This table holds calculated maximum shift of a host atom and outward shift of the neighbours for 8 germanium vacancies. The method is PBE, the program Quantum ESPRESSO.

```
crystal    crystal structure                                                defect  max. shift of a host atom (Å)  mean outward shift of neighbours (Å)
LaAuGe                P6_3mc                          Ge vacancy, cell of 23 atoms                          0.082                                −0.041
RuGe               CsCl type                          Ge vacancy, cell of 31 atoms                          0.121                                 0.061
ZrHfGe2O8                I-4            Ge vacancy (site 2 of 2), cell of 23 atoms                          0.250                                 0.244
SiGe2                   P3m1  Ge vacancy (next to 1 Ge and 3 Si), cell of 23 atoms                          2.569                                −0.647
ScAuGe                P6_3mc                          Ge vacancy, cell of 35 atoms                          0.258                                −0.103
Si2GeSn3                P3m1                          Ge vacancy, cell of 23 atoms                          0.774                                −0.446
Ge3N4                 P6_3/m                          Ge vacancy, cell of 27 atoms                          0.368                                 0.024
Si3Ge5Sn2                 Cm            Ge vacancy (site 4 of 5), cell of 29 atoms                          2.300                                −0.657
```

The largest outward shift of the neighbours in the table belongs to the Ge vacancy in ZrHfGe2O8, 0.244 Å, the smallest to the Ge vacancy in Si3Ge5Sn2, −0.657 Å. In most cases, the crystals with the larger maximum shift of a host atom have the smaller outward shift of the neighbours. One exception is the Ge vacancy in ZrHfGe2O8. Its maximum shift of a host atom is larger than that of the Ge vacancy in LaAuGe, 0.250 Å against 0.082 Å, but its outward shift of the neighbours is larger, 0.244 Å against −0.041 Å. For the 3 crystals that contain silicon, the mean outward shift of the neighbours is −0.583 Å. For the rest it is 0.037 Å.